### Computed ionisation energy and electron affinity for a set of films with (100) faces

Listed here are 7 films with (100) faces together with their ionisation energy and electron affinity, as calculated in SIESTA 5.4.2 at the PW91 level.

```
crystal        crystal structure    film  ionisation energy (eV)  electron affinity (eV)
Na5I2Cl3(100)               C2/m   6.1 Å                     5.6                    2.33
Al2O3(100)                  C2/m  17.4 Å                     7.0                    2.77
HfO2(100)                 Pca2_1   7.9 Å                     7.0                    2.98
MgZnTe2(100)              Pmn2_1   8.9 Å                     5.6                    3.17
CuSbS2(100)                 Pnma   9.2 Å                     4.6                    4.19
MnO2(100)                 rutile   4.5 Å                     6.6                    6.50
SnO2(100)                 rutile  12.0 Å                     7.8                    6.87
```

The ionisation energy shows no obvious dependence on the electron affinity across the table. In terms of ionisation energy, SnO2(100) comes top with 7.8 eV and CuSbS2(100) bottom with 4.6 eV. Splitting the table, the 4 crystals that contain oxygen give a mean ionisation energy of 7.1 eV, while the others give 5.3 eV.